Computed distance to the site's neighbours and change in volume per atom of point defects in crystals that contain silicon

The table below lists the distance to the site's neighbours and change in volume per atom of 12 point defects in crystals that contain silicon, calculated with PBE in GPAW.

| crystal | crystal structure | defect | mean distance to neighbours (Å) | change in volume (%) |
|---|---|---|---|---|
| NbMoSi2Ge2 | Pm | 25% In | 2.909 | 3.983 |
| PdPt3Si4 | Pm | 25% As | 2.728 | 4.230 |
| Si5Ge6Sn | Pmm2 | Sb-doped, cell of 24 atoms | 2.719 | 2.564 |
| Si4Ge3Sn | Pm | 8.33% Bi | 2.717 | 2.267 |
| W2MoSi4Ge2 | C2 | Al-doped, cell of 27 atoms | 2.691 | 0.503 |
| SiGe | Imm2 | Sb-doped, −1% biaxial strain in the (001) plane, cell of 32 atoms | 2.612 | 1.407 |
| BaSi2 | Pnma | Al-doped, cell of 24 atoms | 2.562 | 0.265 |
| SiGe3 | P-3m1 | P-doped, cell of 32 atoms | 2.467 | 0.355 |
| Si7Ge3 | Imm2 | 14.3% Ga | 2.461 | 2.363 |
| VCoSi | half-Heusler | 25% Ti | 2.415 | 1.990 |
| Si3Ge | Cm | 8.33% P | 2.406 | -0.643 |
| Si | diamond | P-doped, cell of 54 atoms | 2.371 | -0.467 |

- Crystals with a larger distance to the site's neighbours mostly have a larger change in volume per atom as well.
- This does not hold for Al-doped W2MoSi4Ge2 and Si7Ge3 with 14.3% Ga. Although Al-doped W2MoSi4Ge2 has a larger distance to the site's neighbours, 2.691 Å against 2.461 Å, its change in volume per atom of 0.503 % is smaller than the 2.363 % of Si7Ge3 with 14.3% Ga.
- A further case is Al-doped BaSi2 compared with VCoSi with 25% Ti. Their distance to the site's neighbours values are 2.562 Å and 2.415 Å, so the larger distance to the site's neighbours belongs to Al-doped BaSi2, while their change in volume per atom values are 0.265 % and 1.990 %, which means the change in volume per atom of Al-doped BaSi2 is smaller.
- VCoSi with 25% Ti and Si3Ge with 8.33% P have nearly the same distance to the site's neighbours (2.415 Å and 2.406 Å), but clearly different changes in volume per atom: 1.990 % against -0.643 %.